Crystals of the CsCl type: Fermi velocity and density of states near the Fermi level

The table lists the Fermi velocity and density of states near the Fermi level of 21 crystals of the CsCl type, calculated with r2SCAN in Quantum ESPRESSO. The structures used here are those relaxed with PBEsol. The mean atomic mass is taken from the formula, not from any calculation.

| crystal | mean Fermi velocity (×10⁵ m/s) | mean atomic mass (u) | DOS within 0.2 eV of the Fermi level (states/eV per atom) |
|---|---|---|---|
| CuRh | 4.84 | 83.2 | 0.67 |
| YZn | 3.71 | 77.1 | 0.92 |
| NiB | 6.42 | 34.8 | 0.40 |
| LiPd | 8.61 | 56.7 | 0.29 |
| TiCu | 3.99 | 55.7 | 0.50 |
| NiSi | 6.99 | 43.4 | 0.28 |
| CuRu | 4.06 | 82.3 | 1.15 |
| ZnCu | 14.27 | 64.5 | 0.23 |
| ZnNi | 5.22 | 62.0 | 0.54 |
| MgHg | 14.83 | 112.4 | 0.32 |
| MnZn | 5.86 | 60.2 | 0.50 |
| ZrCu | 3.01 | 77.4 | 1.35 |
| AlFe | 3.00 | 41.4 | 1.31 |
| AlNi | 7.61 | 42.8 | 0.38 |
| SrMg | 5.21 | 56.0 | 0.85 |
| MgAg | 13.36 | 66.1 | 0.26 |
| PtSi | 10.50 | 111.6 | 0.30 |
| PdSi | 9.76 | 67.3 | 0.32 |
| LaZn | 4.62 | 102.1 | 0.90 |
| BeCo | 3.56 | 34.0 | 0.86 |
| BePd | 5.97 | 57.7 | 0.39 |

Density of states near the Fermi level and Fermi velocity tend to run opposite ways: a higher density of states near the Fermi level mostly means a lower Fermi velocity. MgHg and NiSi run against the tendency. MgHg has the higher density of states near the Fermi level, 0.32 states/eV per atom against 0.28 states/eV per atom, yet the higher Fermi velocity, 14.83 ×10⁵ m/s against 6.99 ×10⁵ m/s. Another exception concerns SrMg, whose density of states near the Fermi level of 0.85 states/eV per atom is higher than the 0.50 states/eV per atom of TiCu, but whose Fermi velocity of 5.21 ×10⁵ m/s is higher than the 3.99 ×10⁵ m/s of TiCu. The Fermi velocity is highest for MgHg and lowest for AlFe, at 14.83 ×10⁵ m/s and 3.00 ×10⁵ m/s.